Crystals that contain zirconium compared by Young's modulus, density, Poisson's ratio and mean nearest-neighbour distance

Using LAMMPS at the EAM level, the Young's modulus, density, Poisson's ratio and mean nearest-neighbour distance were obtained for 6 crystals that contain zirconium. They are listed below.

| crystal | structure | Young's modulus (GPa) | density (g/cm³) | Poisson's ratio | mean nearest-neighbour distance (Å) |
|---|---|---|---|---|---|
| ZrTiW12 | Cmmm | 327.28 | 17.1 | 0.294 | 2.731 |
| Zr2FeCu3 | R-3m | 171.85 | 8.5 | 0.306 | 2.594 |
| Zr3Cu4Pd | Im-3m | 104.32 | 8.4 | 0.365 | 2.728 |
| ZrAlAg | Imma | 95.46 | 6.7 | 0.367 | 2.823 |
| MgZr3 | Cu3Au type | 89.84 | 5.5 | 0.360 | 3.170 |
| ZrPt8 | I4/mmm | 86.47 | 19.1 | 0.430 | 2.762 |

The Young's modulus ranges from 86.47 GPa for ZrPt8 to 327.28 GPa for ZrTiW12. On the whole, the Poisson's ratio is lower where the Young's modulus is higher. The tendency does not hold for Zr3Cu4Pd and MgZr3. Although Zr3Cu4Pd has the higher Young's modulus of the two (104.32 GPa, 89.84 GPa), its Poisson's ratio of 0.365 is higher than the 0.360 of MgZr3.